# Computed band gap and electron affinity of films with (11-20) faces that contain sulfur

This log entry collects the band gap and electron affinity of 10 films with (11-20) faces that contain sulfur, calculated at the PBEsol level in VASP 6.6.1.

```
crystal            crystal structure                   film  band gap (eV)  electron affinity (eV)
NaYSO(11-20)                    P3m1                  8.5 Å           2.80                   2.035
Mg2Zn3S5(11-20)                  R3m                  7.7 Å           2.80                   3.383
NaYbS2(11-20)                   R-3m                  7.7 Å           2.52                   2.592
MgZn3HgS5(11-20)                 R3m                  3.9 Å           2.42                   3.568
Li2In2S3O(11-20)                   –  8 Å, O at the surface           2.41                   3.397
Zn3Cd2S5(11-20)                  R3m                  7.8 Å           2.19                   3.937
MgBeHgS3(11-20)                 P3m1                  7.7 Å           1.96                   3.874
Zn5Te2Se2S(11-20)                R3m                  8.1 Å           1.83                   3.633
Cd4HgS5(11-20)                   R3m                  6.2 Å           1.52                   4.256
CdHgTeS(11-20)                     –  9 Å, S at the surface           0.56                   4.877
```

The largest electron affinity in the table belongs to CdHgTeS(11-20) (4.877 eV), the smallest electron affinity to NaYSO(11-20) (2.035 eV). On the whole, band gap and electron affinity move in opposite directions. Where the band gap is larger, the electron affinity is mostly smaller. Not every pair follows the tendency. The band gap of Zn3Cd2S5(11-20) is larger than that of Zn5Te2Se2S(11-20) (2.19 eV versus 1.83 eV), while its electron affinity of 3.937 eV is larger than the 3.633 eV of Zn5Te2Se2S(11-20).